Crystals of space group P4/nmm that contain oxygen and their band gap and volume per atom

Below you'll find the band gap and volume per atom of 7 crystals of space group P4/nmm that contain oxygen. Everything was calculated in SIESTA 5.4.2 at the PBEsol level. The mean atomic mass is fixed by the formula alone and isn't an output of the calculations.

```
crystal     band gap (eV)  volume per atom (Å³)  mean atomic mass (u)
SrCaO2                3.3                  15.3                  39.9
TaPO5                 3.5                  11.8                  41.7
LaFeAsO               0.0                  16.7                  71.4
LaPbO                 0.0                  23.7                 120.7
LaClO                 4.1                  18.9                  63.5
LaSnO                 0.0                  22.9                  91.2
BaTiSnPbO6            2.8                  13.2                  60.7
```

In most cases, a crystal with a larger volume per atom also has a higher mean atomic mass. It doesn't hold for SrCaO2 compared with TaPO5. Its volume per atom is larger (15.3 Å³ against 11.8 Å³), yet its mean atomic mass, at 39.9 u, is lower than that of TaPO5, at 41.7 u. Take the 4 crystals that contain lanthanum: mean volume per atom 20.5 Å³. The others: mean volume per atom 13.4 Å³.